Point defects in crystals that contain silicon: change in volume per atom and distance to the site's neighbours

Below are 6 point defects in crystals that contain silicon with their change in volume per atom and distance to the site's neighbours. I computed every value in VASP at the optPBE-vdW level.

```
crystal   crystal structure                      defect  change in volume (%)  mean distance to neighbours (Å)
SiO2                  I-42d                    12.5% Fe                 1.432                           1.7881
Si3N4                  P31c  Mg-doped, cell of 28 atoms                 3.200                           1.9792
Ir3Si                I4/mcm                      25% Ge                 1.046                           2.5808
Si                     Ia-3                    1.56% Bi                 1.333                           2.7092
HfNi2Si2             I4/mmm  Ta-doped, cell of 45 atoms                −0.574                           2.9719
ZrCo2Si2             I4/mmm  Na-doped, cell of 25 atoms                 0.985                           3.0032
```

The change in volume per atom ranges from −0.574 % for Ta-doped HfNi2Si2 up to 3.200 % for Mg-doped Si3N4. As a rule, the change in volume per atom is smaller where the distance to the site's neighbours is larger, though not in every case. This does not hold for Mg-doped Si3N4 and SiO2 with 12.5% Fe: Mg-doped Si3N4 has the larger distance to the site's neighbours of the two, 1.9792 Å against 1.7881 Å, and still the larger change in volume per atom, 3.200 % against 1.432 %. Although Ta-doped HfNi2Si2 (2.9719 Å) and Na-doped ZrCo2Si2 (3.0032 Å) are close in distance to the site's neighbours, their change in volume per atom differs clearly, with −0.574 % for Ta-doped HfNi2Si2 against 0.985 % for Na-doped ZrCo2Si2.